This table lists 11 point defects in crystals that contain zinc with their change in volume per atom and distance to the site's neighbours. All values were calculated with PET-MAD-S 1.6 in UPET 0.3.1.

| crystal | crystal structure | defect | change in volume (%) | mean distance to neighbours (Å) |
|---|---|---|---|---|
| Mg3ZnS4 | Pm-3m | 16.7% In | 2.8 | 2.6362 |
| Zn5Cd5Te8S2 | Cm | Al-doped, cell of 40 atoms | 0.5 | 2.6709 |
| ZnGeO3 | R3c | 12.5% Bi | 3.0 | 2.2388 |
| ZnIn2Se4 | I-4 | Mg-doped, +0.75% biaxial strain in the (001) plane, cell of 35 atoms | 0.6 | 2.5691 |
| ZnTe | P6_222 | 16.7% Bi | 0.8 | 2.7588 |
| ZnCdTe2 | P3m1 | P-doped, cell of 36 atoms | -1.9 | 2.4838 |
| ZnAu | CsCl type | 6.25% In | 1.4 | 2.8543 |
| Zn5CdTe6 | Cm | 20% Li | 0.3 | 2.7001 |
| Zn4TeSeS2 | Pmm2 | 12.5% Cl, −3% biaxial strain in the (010) plane | 1.0 | 2.5478 |
| ZnCuO2 | R3m | 14.3% In | 2.6 | 2.0660 |
| MgZnCd2Se4 | Amm2 | Na-doped, cell of 32 atoms | 1.3 | 2.6975 |

Between change in volume per atom and distance to the site's neighbours there is no evident trend across the listed crystals. Of all entries, ZnAu with 6.25% In has the largest distance to the site's neighbours (2.8543 Å) and ZnCuO2 with 14.3% In the smallest (2.0660 Å).